**Table of density of states near the Fermi level and Fermi velocity for crystals of two elements**

For 14 crystals of two elements I ran rSCAN calculations in GPAW. The table shows the resulting density of states near the Fermi level and Fermi velocity. The structures were relaxed beforehand with PBEsol, not with the method used for these values. The mean atomic mass in the table is taken from the formula and is not a calculation result.

| crystal | structure | DOS within 0.2 eV of the Fermi level (states/eV per atom) | mean atomic mass (u) | mean Fermi velocity (×10⁵ m/s) |
|---|---|---|---|---|
| CoMo2 | fluorite | 1.2 | 84 | 3.37 |
| NiSe | rock salt | 0.6 | 69 | 7.55 |
| CrN | rock salt | 0.6 | 33 | 2.37 |
| CoS | NiAs type | 0.6 | 45 | 3.55 |
| TaRe2 | I4/mmm | 0.6 | 184 | 6.70 |
| InP | rock salt | 0.5 | 73 | 7.11 |
| SrGa2 | P6/mmm | 0.4 | 76 | 5.99 |
| NiP | Cmcm | 0.4 | 45 | 6.93 |
| TaW2 | I4/mmm | 0.4 | 183 | 8.14 |
| Li3In | I4/mmm | 0.3 | 34 | 7.80 |
| CoSi2 | fluorite | 0.3 | 38 | 7.88 |
| CdHg | WC type | 0.3 | 156 | 12.74 |
| Ag3Bi | Cu3Au type | 0.3 | 133 | 11.35 |
| Ag3Sn | Cu3Au type | 0.3 | 111 | 12.36 |

In general, the density of states near the Fermi level goes down as the Fermi velocity goes up. Where the Fermi velocity is higher, the density of states near the Fermi level tends to be lower. I'd point to NiSe and SrGa2 as one exception. The Fermi velocity is 7.55 ×10⁵ m/s for NiSe and 5.99 ×10⁵ m/s for SrGa2, while the density of states near the Fermi level is 0.6 states/eV per atom for NiSe and 0.4 states/eV per atom for SrGa2, so the density of states near the Fermi level of NiSe is higher despite its higher Fermi velocity. Taking only the 3 crystals that contain cobalt, the average Fermi velocity is 4.93 ×10⁵ m/s. The remaining crystals average 8.09 ×10⁵ m/s. Of all the entries, CdHg comes out with the highest Fermi velocity (12.74 ×10⁵ m/s), while the lowest Fermi velocity belongs to CrN (2.37 ×10⁵ m/s).